The table below lists the surface energy and mean nearest-neighbour distance of 13 films with (001) faces that contain molybdenum. All values were calculated with MACE-MPA-0 in MACE.

| crystal | crystal structure | film | surface energy (J/m²) | mean nearest-neighbour distance (Å) |
|---|---|---|---|---|
| WMo(001) | P2_1/m | 20.7 Å | 3.2 | 2.702 |
| W2Mo(001) | Fmmm | 20.2 Å | 3.2 | 2.730 |
| NiRuMo(001) | C2/m | 18.0 Å | 2.9 | 2.562 |
| WMo2(001) | Fmmm | 20.0 Å | 2.9 | 2.722 |
| Nb3Mo4(001) | C2/m | 14.2 Å | 2.8 | 2.727 |
| Co2MoB4(001) | Immm | 12.3 Å | 2.5 | 1.929 |
| CrMoSiGe(001) | P2_1 | 9.7 Å | 2.5 | 2.452 |
| W3Mo2Si10(001) | Fmmm | 11.3 Å | 2.2 | 2.537 |
| MoGe2(001) | Pnma | 4.3 Å | 1.8 | 2.561 |
| Ti2MoSi6(001) | C222 | 13.0 Å | 1.7 | 2.556 |
| MnMoO4(001) | P2/c | 5.0 Å | 0.6 | 1.836 |
| ZnMoO4(001) | P2/c | 9.7 Å | 0.5 | 1.840 |
| GaMo4Se8(001) | F-43m | 10.1 Å | 0.4 | 2.468 |

The mean nearest-neighbour distance barely separates NiRuMo(001) from Ti2MoSi6(001), 2.562 Å against 2.556 Å, while the surface energy does: 2.9 J/m² for NiRuMo(001) and 1.7 J/m² for Ti2MoSi6(001). Crystals with a larger mean nearest-neighbour distance tend to have a higher surface energy as well, though the trend has exceptions. The trend does not hold for Ti2MoSi6(001) compared with Co2MoB4(001). Although Ti2MoSi6(001) has the larger mean nearest-neighbour distance, 2.556 Å against 1.929 Å, its surface energy of 1.7 J/m² is lower than the 2.5 J/m² of Co2MoB4(001). A mean surface energy of 2.9 J/m² is found for the 4 crystals that contain tungsten, against 1.7 J/m² for the remaining ones.